## Computed density of states near the Fermi level, maximum atomic spin moment and surface energy of films with (010) faces

The table below lists the density of states near the Fermi level, maximum atomic spin moment and surface energy of 9 films with (010) faces, calculated with PBE in VASP 6.6.1.

```
crystal       crystal structure   film  DOS within 0.2 eV of the Fermi level (states/eV per atom)  max. spin moment of an atom (μB)  surface energy (J/m²)
VNi2(010)                  Immm  5.3 Å                                                      1.466                               0.8                  2.831
Co3NiCu(010)               Imm2  7.1 Å                                                      1.158                               1.9                  2.167
Co2Rh(010)                 Immm  5.4 Å                                                      1.774                               1.9                  2.381
CoNiPt(010)                Imm2  7.3 Å                                                      1.434                               2.0                  2.179
FeSb2(010)                 Pnnm  9.8 Å                                                      0.776                               2.0                  0.894
Fe5Co(010)                 Cmmm  8.0 Å                                                      0.959                               2.7                  2.360
Fe4Ni(010)                 Fmmm  6.0 Å                                                      0.975                               2.8                  2.253
NbMnP(010)                 Pnma  7.2 Å                                                      0.919                               3.0                  2.439
CrNiTe2(010)               Imm2  5.7 Å                                                      0.803                               3.7                  0.766
```

- The smallest maximum atomic spin moment belongs to VNi2(010), at 0.8 μB. The largest belongs to CrNiTe2(010), at 3.7 μB.
- As a rule, a larger maximum atomic spin moment goes with a lower density of states near the Fermi level in this table, with some exceptions.
- Compare Fe4Ni(010) and FeSb2(010): the maximum atomic spin moment is larger for Fe4Ni(010) (2.8 μB, against 2.0 μB), but the density of states near the Fermi level is higher (0.975 states/eV per atom, against 0.776 states/eV per atom).